Below you will find 7 crystals with the antifluorite structure. Their Fermi velocity and density of states near the Fermi level were computed with HSE06 in VASP. Before running these calculations, we relaxed all structures with r2SCAN. We list the mean atomic mass for reference. It is obtained from the formula alone.

| crystal | mean atomic mass (u) | mean Fermi velocity (×10⁵ m/s) | DOS within 0.2 eV of the Fermi level (states/eV per atom) |
|---|---|---|---|
| Cu2Ge | 66.6 | 12.96 | 0.3 |
| Ga2Pd | 82.0 | 13.51 | 0.3 |
| Al2Ir | 82.1 | 10.11 | 0.4 |
| Al2Pd | 53.5 | 12.89 | 0.3 |
| Al2Cu | 39.2 | 13.79 | 0.2 |
| Ni2Si | 48.5 | 6.49 | 0.5 |
| In2Pd | 112.0 | 13.90 | 0.3 |

If you compare pairs of crystals, the one with the higher Fermi velocity mostly has the lower density of states near the Fermi level. Not every pair follows this. For In2Pd the Fermi velocity is 13.90 ×10⁵ m/s and the density of states near the Fermi level is 0.3 states/eV per atom. For Al2Cu they are 13.79 ×10⁵ m/s and 0.2 states/eV per atom. So the higher Fermi velocity here comes with the higher density of states near the Fermi level.

In2Pd comes out on top in Fermi velocity, at 13.90 ×10⁵ m/s, while Ni2Si sits at the bottom with 6.49 ×10⁵ m/s. In the series Al2Pd 12.89 ×10⁵ m/s, Ga2Pd 13.51 ×10⁵ m/s, In2Pd 13.90 ×10⁵ m/s, only one element changes, moving down a group, and the Fermi velocity increases every time.